## A look at volume per atom, maximum zone-centre phonon frequency without LO shift and elastic constant C11 in crystals of space group P6_3mc

Calculations with PET-MAD-S 1.6+D3(BJ), run in UPET 0.3.1, supplied the volume per atom, maximum zone-centre phonon frequency without LO shift and elastic constant C11 of the 15 crystals of space group P6_3mc collected in the table below. Unlike the other columns, the mean atomic mass needs no calculation of this kind, since it comes straight from the formula.

```
crystal,volume per atom (Å³),"max. phonon at Γ, no LO shift (cm⁻¹)",mean atomic mass (u),C11 (GPa)
HfSiC2,12.98,898.47,57.65,288
ZrSiC2,13.31,873.75,35.83,268
TiSiC2,11.61,849.61,24.99,345
CaAlPO,17.22,811.91,28.51,161
CaAlAsO,18.17,808.35,39.50,148
CaAlSbO,20.95,774.63,51.20,118
CaAlBiO,21.96,752.86,73.01,111
Al2SeS,23.30,453.89,41.25,109
GaInS2,23.80,329.02,62.17,94
Ga2TeSe,27.26,296.10,86.50,84
WAsBr,20.82,288.63,112.89,159
In2SeS,27.84,282.72,85.17,74
GaInSe2,26.87,268.76,85.62,81
BiTeF,27.07,211.52,118.53,79
LaTeCl,33.35,182.38,100.65,72
```

The volume per atom and the elastic constant C11 tend to pull in opposite directions: where the volume per atom is larger, the elastic constant C11 is usually lower. The comparison between Ga2TeSe and GaInSe2 breaks the pattern. The volume per atom is 27.26 Å³ for Ga2TeSe and 26.87 Å³ for GaInSe2, but the elastic constant C11 of Ga2TeSe, 84 GPa, is higher than the 81 GPa found for GaInSe2. Replacing a single element with the next one down its group of the periodic table lowers the elastic constant C11 at every step: CaAlPO 161 GPa, CaAlAsO 148 GPa, CaAlSbO 118 GPa, CaAlBiO 111 GPa.